## Table of density and volume per atom for crystals that contain germanium

This section reports density and volume per atom of 9 crystals that contain germanium, computed with PBEsol+D3(BJ) in GPAW. Unlike the other columns, the mean atomic mass is obtained from the formula and not computed.

| crystal | structure | density (g/cm³) | mean atomic mass (u) | volume per atom (Å³) |
|---|---|---|---|---|
| GeI2 | CdI2 type | 5.590 | 108.8 | 32.3 |
| Mg5Ge | F-43m | 2.385 | 32.4 | 22.5 |
| MgAl2Ge2 | P-3m1 | 3.934 | 44.7 | 18.9 |
| FeGe2 | I4/mcm | 8.301 | 67.0 | 13.4 |
| Cu3Ge | P-6m2 | 8.857 | 65.8 | 12.3 |
| Fe2Ge | P6/mmm | 8.887 | 61.4 | 11.5 |
| Fe3Ge | Cu3Au type | 8.784 | 60.0 | 11.3 |
| Fe3Ge | Fm-3m | 9.039 | 60.0 | 11.0 |
| Ni3Ge | Cu3Au type | 9.604 | 62.2 | 10.8 |

In general, the volume per atom is smaller where the density is higher. The relation is a tendency, not a rule. GeI2 and Mg5Ge do not follow this tendency. GeI2 has the higher density (5.590 g/cm³ against 2.385 g/cm³), but its volume per atom (32.3 Å³) is larger than that of Mg5Ge (22.5 Å³). GeI2 occupies more volume per atom than Mg5Ge and is still denser. The heavier atoms explain this: mean atomic mass 108.8 u against 32.4 u, with density equal to mean atomic mass divided by volume per atom. The density ranges from 2.385 g/cm³ for Mg5Ge to 9.604 g/cm³ for Ni3Ge. Splitting the table by whether the crystals contain iron gives mean densities of 8.753 g/cm³ for those 4 crystals and 6.074 g/cm³ for the others.